Calculated values of shear modulus, density and formation energy for crystals that contain gallium

Calculated shear modulus, density and formation energy of 9 crystals that contain gallium are collected in the table. All values were obtained with MACE-MPA-0 in MACE.

| crystal | structure | shear modulus (GPa) | density (g/cm³) | formation energy (eV/atom) |
|---|---|---|---|---|
| La4AlGa3O12 | R-3 | 85 | 6.87 | -2.9918 |
| Zr4Al3Ga | Pmmm | 56 | 5.58 | -0.4654 |
| GaCuSi2O6 | R3 | 47 | 5.06 | -2.0821 |
| AlGa2Sb3 | I-4m2 | 26 | 4.94 | -0.1651 |
| Ga3BP3N | Amm2 | 36 | 4.24 | -0.2235 |
| GaTlAsP | I-4m2 | 20 | 6.15 | -0.0819 |
| Sr2NbGaO6 | P4/mmm | 84 | 5.54 | -2.7727 |
| ZnAl2Ga2CdO8 | C2/m | 76 | 5.46 | -2.1247 |
| Ga12Co3Ir | Amm2 | 51 | 7.70 | -0.2982 |

The shear modulus spans from 20 GPa for GaTlAsP to 85 GPa for La4AlGa3O12. Crystals with a higher formation energy tend to have a lower shear modulus.

Zr4Al3Ga departs from this trend. Its formation energy is higher than that of GaCuSi2O6 (-0.4654 eV/atom against -2.0821 eV/atom), yet its shear modulus is higher (56 GPa against 47 GPa). Crystals that contain oxygen, 4 in number, have a mean shear modulus of 73 GPa, whereas the others have one of 38 GPa.